### Table of effective electron mass and minimum direct gap for crystals that contain indium

The following table gives calculated values for 10 crystals that contain indium: the effective electron mass and minimum direct gap, obtained with PBEsol in FLEUR. The geometry of each crystal was taken from a previous relaxation with r2SCAN. Unlike the other columns, the mean atomic mass comes from the formula alone and was not calculated.

| crystal | mean atomic mass (u) | electron mass (mₑ) | minimum direct gap (eV) |
|---|---|---|---|
| AlInAsP (P3m1) | 62 | 0.084 | 0.7 |
| Y3In4N7 (C2/m) | 59 | 0.152 | 1.2 |
| YSc4InN6 (Cm) | 39 | 0.251 | 0.5 |
| Lu2ScInN4 (I-4m2) | 71 | 0.256 | 0.6 |
| AlInO3 (P6_3/mmc) | 38 | 0.268 | 2.6 |
| CaIn2O4 (spinel) | 48 | 0.300 | 2.1 |
| LaSc4InN6 (C2/m) | 43 | 0.432 | 1.4 |
| YSc2InO6 (R3) | 39 | 0.501 | 3.6 |
| Sc3Ga2InN6 (C2) | 39 | 0.525 | 1.7 |
| ScInN2 (R-3m) | 47 | 0.695 | 2.4 |

On the whole, the minimum direct gap and the effective electron mass rise together: where the minimum direct gap is larger, the effective electron mass is mostly larger too. Not every pair follows the tendency. AlInO3 has the larger minimum direct gap (2.6 eV, compared with 1.7 eV for Sc3Ga2InN6), yet its effective electron mass is smaller (0.268 mₑ, compared with 0.525 mₑ). A mean effective electron mass of 0.443 mₑ is found for the 6 crystals that contain scandium, against 0.201 mₑ for the remaining ones. The effective electron mass ranges from 0.084 mₑ for AlInAsP to 0.695 mₑ for ScInN2.